This file holds density and volume per atom for 8 crystals that contain tellurium. The values come from Stillinger-Weber calculations run in LAMMPS. The mean atomic mass is given by the formula of each crystal. It is not a result of the calculations.

```
crystal       structure  density (g/cm³)  mean atomic mass (u)  volume per atom (Å³)
Zn5TeSe2S2        I-4m2            4.914                  67.7                  22.9
Cd3TeSeS             Cc            5.571                  96.0                  28.6
ZnHg4Te5            R3m            7.692                 150.6                  32.5
Cd3TeSe2           P3m1            5.807                 103.8                  29.7
Zn3CdTe4         P6_3mc            5.724                 102.4                  29.7
ZnCd3HgTe4Se       C222            6.296                 119.3                  31.5
Cd3Te2Se           P31m            5.849                 111.9                  31.8
Zn4TeSe2S          Aem2            5.107                  72.4                  23.5
```

Crystals with a larger volume per atom mostly have a higher density as well. There are exceptions. The trend does not hold for Cd3Te2Se and ZnCd3HgTe4Se. Volume per atom: 31.8 Å³ for Cd3Te2Se, 31.5 Å³ for ZnCd3HgTe4Se. Density: 5.849 g/cm³ for Cd3Te2Se, 6.296 g/cm³ for ZnCd3HgTe4Se. So Cd3Te2Se has the larger volume per atom, but its density is lower.

Density equals mean atomic mass over volume per atom. If the mass is in u and the volume in Å³, the factor 1.6605 gives g/cm³. The 3 crystals that contain sulfur have a mean volume per atom of 25.0 Å³. The others have a mean of 31.0 Å³.